Degree of spin polarisation near the Fermi level, maximum atomic spin moment and Fermi velocity across a set of crystals that contain iron

Calculated with AM05 in Quantum ESPRESSO 7.5, the degree of spin polarisation near the Fermi level, maximum atomic spin moment and Fermi velocity of 10 crystals that contain iron are collected in the table below.

| crystal | structure | degree of spin polarisation (%) | max. spin moment of an atom (μB) | mean Fermi velocity (×10⁵ m/s) |
|---|---|---|---|---|
| AlFe | CsCl type | 69.0 | 0.676 | 3.23 |
| VFe | CsCl type | 59.4 | 0.870 | 2.67 |
| FeW3 | Fm-3m | 21.6 | 1.956 | 3.09 |
| FeCoNi2 | P-3m1 | 62.8 | 2.410 | 2.96 |
| FeNi2Pt | P-3m1 | 64.9 | 2.691 | 3.02 |
| FeCo | CsCl type | 58.9 | 2.724 | 3.46 |
| Fe2CoPd | P4/mmm | 66.4 | 2.758 | 3.65 |
| FePt | R-3m | 50.2 | 2.892 | 4.44 |
| FePt3 | Cu3Au type | 38.0 | 3.255 | 3.18 |
| FePd3 | Cu3Au type | 48.4 | 3.340 | 2.78 |

The maximum atomic spin moment gives no clear indication of the Fermi velocity here.